# Mean nearest-neighbour distance and surface energy for a set of films with (10-10) faces

PBEsol calculations in GPAW gave the mean nearest-neighbour distance and surface energy listed here for 11 films with (10-10) faces.

```
crystal          crystal structure    film  mean nearest-neighbour distance (Å)  surface energy (J/m²)
In2BiTe3(10-10)              P-3m1   7.7 Å                                 2.99                    0.4
GeSn(10-10)              NiAs type   6.7 Å                                 2.85                    0.6
InAg3(10-10)                 P-3m1   5.2 Å                                 2.78                    0.7
LiYSi(10-10)                 P-62m  18.0 Å                                 2.74                    1.5
LiBr(10-10)               wurtzite   7.2 Å                                 2.44                    0.2
HgS(10-10)                  P3_221   8.3 Å                                 2.37                    0.6
Zr2HfN3(10-10)               P-3m1  11.1 Å                                 2.16                    2.8
ZrCdN2(10-10)                 R-3m   5.7 Å                                 2.02                    2.0
Nb2CN(10-10)                  R-3m   5.4 Å                                 2.02                    2.9
Ru2B3(10-10)              P6_3/mmc   5.0 Å                                 1.97                    2.9
AlInO3(10-10)             P6_3/mmc   5.6 Å                                 1.90                    1.0
```

For the 3 crystals that contain nitrogen, the surface energy averages 2.6 J/m². For the others it averages 1.0 J/m². Where the mean nearest-neighbour distance is larger, the surface energy tends to be lower. The trend fails for Zr2HfN3(10-10) against AlInO3(10-10). With the larger mean nearest-neighbour distance (2.16 Å against 1.90 Å), Zr2HfN3(10-10) has the higher surface energy (2.8 J/m² against 1.0 J/m²).